For this report, 9 point defects in crystals that contain oxygen were studied. Their maximum atomic spin moment and maximum gap near the Fermi level, as calculated with PBE+D3(BJ) in VASP, are shown in the table. Before these calculations, the crystal structures were relaxed with PBEsol, which is another method.

| crystal | crystal structure | defect | max. spin moment of an atom (μB) | max. gap near the Fermi level (eV) |
|---|---|---|---|---|
| SiO2 | P3_221 | 5.56% N | 0.542 | 4.1 |
| LiH2BrO | Cmcm | Se-doped, cell of 40 atoms | 0.457 | 3.5 |
| AlGa2InO6 | R3 | Ga vacancy (site 2 of 2), cell of 39 atoms | 0.334 | 2.6 |
| La2O3 | P-3m1 | P-doped, +1.5% biaxial strain in the (0001) plane, cell of 30 atoms | 0.313 | 2.3 |
| CaSO4 | Pmn2_1 | Ca vacancy, cell of 23 atoms | 0.291 | 6.0 |
| MgZnO2 | P-4m2 | Mg vacancy, cell of 31 atoms | 0.258 | 1.9 |
| CsHSO4 | P2_1/c | F-doped, cell of 28 atoms | 0.224 | 3.4 |
| NaCuO | I4/mmm | Cu vacancy, cell of 35 atoms | 0.159 | 1.4 |
| ZnCdSn2O6 | R3 | Zn vacancy, cell of 39 atoms | 0.134 | 1.5 |

When the crystals are compared, those with a larger maximum gap near the Fermi level usually also show a larger maximum atomic spin moment, though there may be exceptions. The Ca vacancy in CaSO4 departs from this tendency: its maximum gap near the Fermi level is larger than that of Se-doped LiH2BrO (6.0 eV against 3.5 eV), yet its maximum atomic spin moment is smaller (0.291 μB against 0.457 μB). Looking at the maximum atomic spin moment, the two ends of the range are SiO2 with 5.56% N with 0.542 μB and the Zn vacancy in ZnCdSn2O6 with 0.134 μB.